# Minimum direct gap, density, minimum optical phonon frequency and maximum zone-centre phonon frequency without LO shift in a set of crystals of space group P2_1

Using the unnamed code with PBEsol, we calculated the minimum direct gap, density, minimum optical phonon frequency and maximum zone-centre phonon frequency without LO shift for 9 crystals of space group P2_1. The table shows what came out.

```
crystal,minimum direct gap (eV),density (g/cm³),min. optical phonon at Γ (cm⁻¹),"max. phonon at Γ, no LO shift (cm⁻¹)"
SiCO4,6.266,2.9,128.05,1221.2
LuNbO4,2.814,8.0,114.46,761.6
NbAlO4,2.721,5.2,132.95,821.3
CsPH2O4,5.392,3.3,30.88,2526.7
Ru2SiGe,0.281,9.3,135.67,426.0
ZnH4SeN2,2.436,3.3,55.52,3312.8
AlGaIn2N4,0.780,6.1,97.69,696.0
WMoO6,1.340,5.7,48.89,1014.2
ScNbO4,2.738,5.2,115.22,785.0
```

- The minimum direct gap spans from 0.281 eV for Ru2SiGe to 6.266 eV for SiCO4.
- The density and the minimum direct gap mostly move in opposite directions here.
- Not every pair fits. LuNbO4 has a density of 8.0 g/cm³ and ZnH4SeN2 one of 3.3 g/cm³, so the density of LuNbO4 is higher, but the minimum direct gap of LuNbO4 is larger: 2.814 eV, compared with 2.436 eV for ZnH4SeN2.
- Taking only the 6 crystals that contain oxygen, we get a mean minimum direct gap of 3.545 eV. The other crystals give 1.166 eV.

Calculations of this kind do not show whether all of these crystals can actually be made, and some of them exist only on paper.